Set: 11 oxygen interstitials. Quantities: maximum atomic spin moment and density of states near the Fermi level. Source: PBE calculations in VASP.

```
crystal,crystal structure,defect,max. spin moment of an atom (μB),DOS within 0.4 eV of the Fermi level (states/eV per atom)
AlCo,CsCl type,"O interstitial, cell of 33 atoms",0.001,0.47
Co3W,P6_3/mmc,"O interstitial, cell of 25 atoms",0.514,0.86
Ni,hcp,"O interstitial, cell of 37 atoms",0.676,1.64
TiVO4,Pc,"O interstitial, cell of 37 atoms",1.082,0.31
VAlAg2O4,P-3m1,"O interstitial, cell of 33 atoms",1.395,0.23
IrMo3O8,R-3,"O interstitial, cell of 25 atoms",1.455,0.43
Fe,I4/mmm,"O interstitial, cell of 33 atoms",1.755,1.28
HfFe2,cubic Laves,"O interstitial, cell of 25 atoms",1.956,0.84
Fe3N,P6_322,"O interstitial, cell of 25 atoms",2.315,0.89
Fe4Co,I4/m,"O interstitial, cell of 26 atoms",2.627,0.77
Fe3Ni2,C2/m,"O interstitial, cell of 31 atoms",2.654,0.94
```

The density of states near the Fermi level and the maximum atomic spin moment show no clear relation in this table. Mean maximum atomic spin moment: 2.261 μB for the 5 crystals that contain iron, 0.854 μB for the others.